For a first look at films with (10-10) faces, the table shows the density of states near the Fermi level and work function of 11 of them, as calculated with revPBE in SIESTA. Before these calculations, the crystal structures had been relaxed with a different method, PBE.

| crystal | crystal structure | film | DOS within 0.2 eV of the Fermi level (states/eV per atom) | work function (eV) |
|---|---|---|---|---|
| TiTa2C3(10-10) | P-3m1 | 10.9 Å | 0.300 | 3.957 |
| Ta2VC3(10-10) | P-3m1 | 10.8 Å | 0.370 | 3.780 |
| Re2N(10-10) | P6_3/mmc | 5.0 Å | 0.544 | 4.622 |
| Nb2C(10-10) | CdI2 type | 10.9 Å | 0.640 | 2.582 |
| Al5W(10-10) | P6_322 | 4.3 Å | 0.688 | 4.194 |
| ZnCo(10-10) | P6/mmm | 15.5 Å | 0.778 | 4.136 |
| Cu5W(10-10) | P6_322 | 7.8 Å | 0.839 | 3.832 |
| Ni3Au(10-10) | – | 9 Å, Au at the surface | 1.586 | 5.057 |
| Ni3Cu(10-10) | – | 9 Å, Cu at the surface | 1.607 | 4.724 |
| Ni3Pt(10-10) | – | 9 Å, Pt at the surface | 1.703 | 5.298 |
| Ni(10-10) | – | 9 Å, Ni at the surface | 1.874 | 4.636 |

Crystals with a larger work function mostly have a higher density of states near the Fermi level as well. The trend is not followed by Re2N(10-10) and Cu5W(10-10). The work function of Re2N(10-10) is larger (4.622 eV, against 3.832 eV for Cu5W(10-10)), while the density of states near the Fermi level of Re2N(10-10), at 0.544 states/eV per atom, is lower than the 0.839 states/eV per atom of Cu5W(10-10).

The crystals that contain nickel, 4 in all, have a mean density of states near the Fermi level of 1.693 states/eV per atom, while the other crystals have a mean of 0.594 states/eV per atom. For Re2N(10-10), the work function is 4.622 eV and the density of states near the Fermi level is 0.544 states/eV per atom. For Ni(10-10), the work function is close at 4.636 eV, but the density of states near the Fermi level is clearly different at 1.874 states/eV per atom.